The substitution energy and maximum gap near the Fermi level of point defects in crystals that contain aluminium

The substitution energy and maximum gap near the Fermi level of 11 point defects in crystals that contain aluminium were computed with PBEsol. The unnamed code was used for all runs, and the table shows the results.

```
crystal    crystal structure                      defect  substitution energy (eV)  max. gap near the Fermi level (eV)
YAl3In2N6               P3m1   O-doped, cell of 48 atoms                    -2.556                                 0.9
AlAgO2              P6_3/mmc  Pb-doped, cell of 32 atoms                     0.315                                 0.5
Al4GaSb5                Imm2  Te-doped, cell of 30 atoms                     0.473                                 0.9
Al2SbAs                  R3m  Zn-doped, cell of 32 atoms                     0.625                                 0.8
Al2Ga4P5N                 C2  Zn-doped, cell of 36 atoms                     1.569                                 0.7
AlGa3O6                   Cm  In-doped, cell of 30 atoms                     1.641                                 2.4
Al2GaInP4                R3m  Cd-doped, cell of 32 atoms                     1.763                                 1.1
Sc2AlInO6                 R3  Si-doped, cell of 40 atoms                     2.680                                 3.3
AlPO4                    I-4  Ga-doped, cell of 30 atoms                     3.090                                 5.5
LaYAl2O6                 R32  Si-doped, cell of 40 atoms                     3.291                                 4.4
TiAl2O5                 Cmcm  Se-doped, cell of 48 atoms                     5.834                                 1.9
```

The substitution energy ranges from -2.556 eV for O-doped YAl3In2N6 to 5.834 eV for Se-doped TiAl2O5. In general, a higher substitution energy goes with a larger maximum gap near the Fermi level. Zn-doped Al2Ga4P5N and O-doped YAl3In2N6 go against this. Zn-doped Al2Ga4P5N has a higher substitution energy (1.569 eV against -2.556 eV), yet its maximum gap near the Fermi level is smaller (0.7 eV against 0.9 eV). Se-doped TiAl2O5 and Si-doped Sc2AlInO6 also break the trend. Se-doped TiAl2O5 has the higher substitution energy (5.834 eV against 2.680 eV), but its maximum gap near the Fermi level is smaller (1.9 eV against 3.3 eV). The 6 crystals that contain oxygen have a mean substitution energy of 2.808 eV. The others have a mean of 0.375 eV. The defects carry no charge. Their energies refer to the pure elements as the source and sink of atoms.